Below you will find 15 crystals that contain scandium, each with its formation energy and band gap. These numbers were calculated, not measured: the method is PBEsol, and the program is Quantum ESPRESSO.

| crystal | structure | formation energy (eV/atom) | band gap (eV) |
|---|---|---|---|
| Sc2Sn2O7 | C2/m | -2.4530 | 2.83 |
| YScGa2N4 | R3m | -0.9934 | 0.65 |
| ScCu | CsCl type | -0.2799 | 0.00 |
| LiScNbS4 | P2/m | -1.4408 | 0.00 |
| YSc3Ga3In2P9 | P31m | -0.6022 | 0.00 |
| Y2Sc3In2N7 | R3m | -1.3611 | 0.81 |
| ScTaAl2 | Pmn2_1 | -0.1640 | 0.00 |
| ScNbC2 | R-3m | -0.7028 | 0.00 |
| ScGaO3 | Pnma | -2.7495 | 4.38 |
| ScBiO3 | Pnma | -2.4243 | 2.79 |
| Y3ScGa2N6 | C2/m | -1.2266 | 0.84 |
| ScPtSb | half-Heusler | -1.1837 | 0.67 |
| ScAl3Ga2N6 | P3m1 | -1.2012 | 2.77 |
| Sc3In5N8 | P-4 | -0.6629 | 1.37 |
| ScZnInO4 | R3m | -2.2533 | 1.83 |

There is a tendency here: a larger band gap usually goes along with a lower formation energy. Sc3In5N8 and LiScNbS4 go against this. With 1.37 eV, Sc3In5N8 has the larger band gap (for LiScNbS4 it is 0.00 eV), but the formation energy of Sc3In5N8, -0.6629 eV/atom, is higher than that of LiScNbS4, -1.4408 eV/atom.

Expect the PBEsol band gaps to be somewhat smaller than measured band gaps.